Change in volume per atom and distance to the site's neighbours computed for point defects in crystals that contain scandium

The following table gives calculated change in volume per atom and distance to the site's neighbours for 16 point defects in crystals that contain scandium. The calculations used PBEsol and were carried out with the unnamed plane-wave code.

```
crystal    crystal structure                                                               defect  change in volume (%)  mean distance to neighbours (Å)
Mg3Sc             Cu3Au type                                           Pb-doped, cell of 32 atoms                -0.061                            3.160
Sc6In2O                Fm-3m                                           Si-doped, cell of 36 atoms                -1.416                            3.047
ScInSe2                  R3m                                           Br-doped, cell of 28 atoms                 1.133                            2.765
ScS                rock salt                                                             12.5% Se                 2.115                            2.717
ThSc3As4               Pm-3m                                           Ta-doped, cell of 32 atoms                -3.989                            2.641
ScInS2              P6_3/mmc                                            P-doped, cell of 32 atoms                -0.448                            2.621
Sc5InN6                 C2/m                                           Si-doped, cell of 24 atoms                 6.020                            2.458
ScMnAsO               P4/nmm                                           Cd-doped, cell of 32 atoms                 2.104                            2.419
ScAlBi2O6                 R3                                                               25% Cd                -2.637                            2.383
ScAlO3                   R3c                                                               25% Pb                11.231                            2.323
Sc3AlInN5                 Cm                                            C-doped, cell of 30 atoms                 0.770                            2.247
Sc2O3                   C2/m                                            N-doped, cell of 30 atoms                 0.592                            2.156
ScAl3O6                   R3                                            F-doped, cell of 40 atoms                 1.020                            2.138
CuScO2              P6_3/mmc                                                                25% P                10.814                            2.121
Sc2GaInN4               R-3m                                           Si-doped, cell of 32 atoms                -1.335                            2.032
ScInCu2O4               C2/m  H-doped, −0.75% biaxial strain in the (001) plane, cell of 32 atoms                 0.842                            1.530
```

Values of the change in volume per atom lie between -3.989 %, for Ta-doped ThSc3As4, and 11.231 %, for ScAlO3 with 25% Pb. No systematic connection between the change in volume per atom and the distance to the site's neighbours is apparent in these data.